# Crystals of space group Pm that contain nitrogen, with band gaps

This table holds calculated band gaps for 12 crystals of space group Pm that contain nitrogen. The method is HSE06, and the program is the unnamed code. The crystal structures were relaxed beforehand with PBEsol, a different method from the one used here. The mean atomic mass is read off the formula. It is not an output of the calculations.

\begin{tabular}{lrr}
\hline
crystal & band gap (eV) & mean atomic mass (u) \\
\hline
Al5Ga3N8 & 4.56 & 29 \\
HfSi4CN8 & 3.09 & 30 \\
Si2Ge3SnN8 & 3.66 & 36 \\
Cu2SeC2SN2 & 3.15 & 36 \\
Al2Ga4SbN5 & 0.00 & 44 \\
Zr3Nb2Cr3N8 & 0.00 & 45 \\
Ag2SeC2SN2 & 3.11 & 47 \\
GeSn2N4 & 1.75 & 52 \\
Hf3Nb2Cr3N8 & 0.00 & 62 \\
Au2SeC2SN2 & 2.84 & 70 \\
GaIn3SbN3 & 0.00 & 72 \\
GaIn3Sb2N2 & 0.00 & 86 \\
\hline
\end{tabular}

In Cu2SeC2SN2 3.15 eV, Ag2SeC2SN2 3.11 eV, Au2SeC2SN2 2.84 eV, one element moves down its group and the band gap decreases step by step. Crystals with a larger band gap mostly have a lower mean atomic mass. Compare Au2SeC2SN2 and Al2Ga4SbN5. The band gap of Au2SeC2SN2 is larger, 2.84 eV against 0.00 eV, but its mean atomic mass is higher: 70 u against 44 u. Split the table: 3 crystals contain antimony. Their mean band gap is 0.00 eV, against 2.46 eV for the rest.